Calculated electron affinity and minimum direct gap of sheets that contain selenium

We calculated the electron affinity and minimum direct gap of 10 sheets that contain selenium with r2SCAN+rVV10 in VASP 6.6.1 and give the results in the table. The crystal structures were relaxed beforehand with rev-vdW-DF2, a different method from the one used for these values.

| crystal | form | electron affinity (eV) | minimum direct gap (eV) |
|---|---|---|---|
| B2SeC | 2 layers | 3.41 | 3.2 |
| Ge3SnSe4 | 2 layers | 3.71 | 1.3 |
| SnSe | 3 layers | 3.56 | 1.2 |
| Ti2Tl2AsPSe10 | 2 layers | 4.86 | 1.1 |
| Sb2Se3 | 2 layers | 4.27 | 1.1 |
| GeSe | 4 layers | 3.72 | 1.1 |
| ZrSn2Se6 | single layer | 5.66 | 1.1 |
| Sc2Ge2Se5 | 2 layers | 4.92 | 1.0 |
| MgIn2Se4 | 2 layers | 4.68 | 0.9 |
| Sb4Te5Se | 2 layers | 4.42 | 0.5 |

Crystals with a larger electron affinity mostly have a smaller minimum direct gap, though not in every case. Compare ZrSn2Se6 and Sb4Te5Se: the electron affinity is 5.66 eV for ZrSn2Se6 and 4.42 eV for Sb4Te5Se, while the minimum direct gap is 1.1 eV and 0.5 eV. So here the larger electron affinity goes with the larger minimum direct gap. The largest minimum direct gap in the set belongs to B2SeC at 3.2 eV, the smallest to Sb4Te5Se at 0.5 eV.